## Table of maximum atomic spin moment, substitution energy and density of states near the Fermi level for point defects in crystals that contain iron

Listed here are 12 point defects in crystals that contain iron with their maximum atomic spin moment, substitution energy and density of states near the Fermi level. I obtained every value from PBE calculations run in GPAW 26.7.0.

<table>
<tr><th>crystal</th><th>crystal structure</th><th>defect</th><th>max. spin moment of an atom (μB)</th><th>substitution energy (eV)</th><th>DOS within 0.4 eV of the Fermi level (states/eV per atom)</th></tr>
<tr><td>Ga4FeAgSe8</td><td>C2</td><td>As-doped, cell of 28 atoms</td><td>3.21</td><td>1.0</td><td>0.3</td></tr>
<tr><td>Fe9Co7</td><td>Pm-3m</td><td>Al-doped, cell of 32 atoms</td><td>2.77</td><td>−0.3</td><td>0.7</td></tr>
<tr><td>Fe3Co2Ni</td><td>P4/mmm</td><td>Pd-doped, cell of 24 atoms</td><td>2.75</td><td>0.2</td><td>0.9</td></tr>
<tr><td>Fe6NiPt</td><td>Fm-3m</td><td>Pd-doped, cell of 32 atoms</td><td>2.70</td><td>−0.1</td><td>1.1</td></tr>
<tr><td>AlFe3</td><td>Fm-3m</td><td>In-doped, cell of 32 atoms</td><td>2.43</td><td>1.7</td><td>1.0</td></tr>
<tr><td>MgFeB4</td><td>P6/mmm</td><td>In-doped, cell of 24 atoms</td><td>2.28</td><td>2.5</td><td>0.4</td></tr>
<tr><td>FeSn</td><td>P6/mmm</td><td>Al-doped, cell of 36 atoms</td><td>1.96</td><td>−0.4</td><td>0.7</td></tr>
<tr><td>LuFe2</td><td>cubic Laves</td><td>Ru-doped, cell of 24 atoms</td><td>1.93</td><td>−0.5</td><td>0.9</td></tr>
<tr><td>NaFeAs</td><td>P4/nmm</td><td>Hf-doped, cell of 24 atoms</td><td>1.87</td><td>−0.1</td><td>0.7</td></tr>
<tr><td>ScFe2</td><td>cubic Laves</td><td>Y-doped, cell of 24 atoms</td><td>1.80</td><td>0.7</td><td>0.8</td></tr>
<tr><td>BaAl9Fe2</td><td>P6/mmm</td><td>Cr-doped, cell of 24 atoms</td><td>1.52</td><td>1.5</td><td>0.5</td></tr>
<tr><td>AlFe</td><td>CsCl type</td><td>Zn-doped, cell of 32 atoms</td><td>1.20</td><td>1.1</td><td>1.1</td></tr>
</table>

In-doped MgFeB4 has the highest substitution energy in the table, at 2.5 eV, and Ru-doped LuFe2 the lowest, at −0.5 eV. In this set, knowing the substitution energy of a crystal tells little about its density of states near the Fermi level.